Using FLEUR MaX-R8.1 with PBEsol, I obtained maximum atomic spin moments for 11 crystals of space group P6_3/mmc. These are listed in the table. The mean atomic mass is not a result of the calculations. It follows directly from the formula.

| crystal | max. spin moment of an atom (μB) | mean atomic mass (u) |
|---|---|---|
| Mn3W2Si | 1.2 | 93.43 |
| Mn3Sn | 1.6 | 70.88 |
| CsVCl3 | 2.0 | 58.04 |
| MnFeSi | 2.0 | 46.29 |
| MnFeGe | 2.2 | 61.14 |
| CsVBr3 | 2.5 | 84.71 |
| KSmO2 | 5.1 | 55.36 |
| NaSmO2 | 5.1 | 51.34 |
| LiSmO2 | 5.1 | 47.32 |
| SmAgO2 | 5.1 | 72.56 |
| EuAgSb | 6.8 | 127.20 |

In this table, knowing the maximum atomic spin moment of a crystal tells me little about its mean atomic mass. I separated the 4 crystals that contain manganese from the rest. Their mean maximum atomic spin moment is 1.8 μB, that of the rest 4.5 μB. I find the largest maximum atomic spin moment for EuAgSb (6.8 μB) and the smallest for Mn3W2Si (1.2 μB).